A table of sheets that contain chlorine and their band gap, maximum atomic spin moment and mean nearest-neighbour distance

This table collects 12 sheets that contain chlorine together with their band gap, maximum atomic spin moment and mean nearest-neighbour distance. The values come from calculations with r2SCAN, run in the unnamed code.

| crystal | band gap (eV) | max. spin moment of an atom (μB) | mean nearest-neighbour distance (Å) |
|---|---|---|---|
| MgMnZn2Cl8 | 3.254 | 4.44 | 2.48 |
| MnZnCl4 | 2.947 | 4.44 | 2.48 |
| CrClO | 1.642 | 2.45 | 2.09 |
| Cr4BrCl3O4 | 1.584 | 2.45 | 2.11 |
| TiCl3 | 0.617 | 0.81 | 2.42 |
| Ti2Br3Cl3 | 0.575 | 0.82 | 2.49 |
| V2Br3ClF2 | 0.488 | 1.56 | 2.23 |
| VClO | 0.238 | 1.53 | 2.10 |
| Ga2Ni2S4Br3Cl | 0.000 | 0.18 | 2.35 |
| GaNiS2BrCl | 0.000 | 0.18 | 2.33 |
| CoPd5Cl2 | 0.000 | 2.45 | 2.61 |
| Ga2Ni2S4BrCl3 | 0.000 | 0.17 | 2.32 |

On average, the maximum atomic spin moment is 0.18 μB for the 3 crystals that contain sulfur and 2.33 μB for the remaining ones. There is a tendency here: a larger maximum atomic spin moment usually goes along with a larger band gap. CoPd5Cl2 and TiCl3 go against this. With 2.45 μB, CoPd5Cl2 has the larger maximum atomic spin moment (for TiCl3 it is 0.81 μB), but the band gap of CoPd5Cl2, 0.000 eV, is smaller than that of TiCl3, 0.617 eV.